In a series of Quantum ESPRESSO 7.5 calculations with PBE+D2, the work function and density of states near the Fermi level were determined for 6 films with (0001) faces, and the table summarizes the outcome. All calculations start from crystal structures that had been relaxed beforehand with PBEsol.

| crystal | crystal structure | film | work function (eV) | DOS within 0.2 eV of the Fermi level (states/eV per atom) |
|---|---|---|---|---|
| V2O3(0001) | R-3c | 9.5 Å | 3.25 | 0.541 |
| Mn3Sn(0001) | – | 8 Å, Mn at the surface | 4.45 | 1.075 |
| FeCo2(0001) | P-3m1 | 18.2 Å | 5.07 | 1.146 |
| Co(0001) | hcp | 17.8 Å | 5.02 | 0.834 |
| Ag(0001) | P6_3/mmc | 11.7 Å | 4.44 | 0.285 |
| Mn3Ni3Sn2(0001) | – | 8 Å, Ni at the surface | 4.58 | 0.756 |

On the whole, the work function is larger where the density of states near the Fermi level is higher, even if not every pair of crystals follows this pattern. Not all crystals follow the trend, as V2O3(0001) and Ag(0001) show. The density of states near the Fermi level is higher for V2O3(0001) (0.541 states/eV per atom versus 0.285 states/eV per atom), but the work function of V2O3(0001), 3.25 eV, is smaller than that of Ag(0001), 4.44 eV. The calculated work function reaches its largest value for FeCo2(0001), namely 5.07 eV, and its smallest for V2O3(0001), namely 3.25 eV.